Ran 6 crystals of two elements in VASP with r2SCAN. The table lists the resulting cohesive energies. Relaxation was done separately, with HSE06+D3. The mean atomic mass column comes from the formula, not from the calculations.

| crystal | cohesive energy (eV/atom) | mean atomic mass (u) |
|---|---|---|
| CO2 (P4_2/mnm) | 5.8 | 14.67 |
| CS2 (P4_2/mnm) | 4.2 | 25.38 |
| SiSe2 (CdI2 type) | 3.6 | 62.01 |
| CO2 (Cmce) | 5.8 | 14.67 |
| SiS2 (CdI2 type) | 4.1 | 30.74 |
| CO2 (rutile) | 5.8 | 14.67 |

The 3 crystals that contain oxygen average 5.8 eV/atom in cohesive energy. The others average 4.0 eV/atom.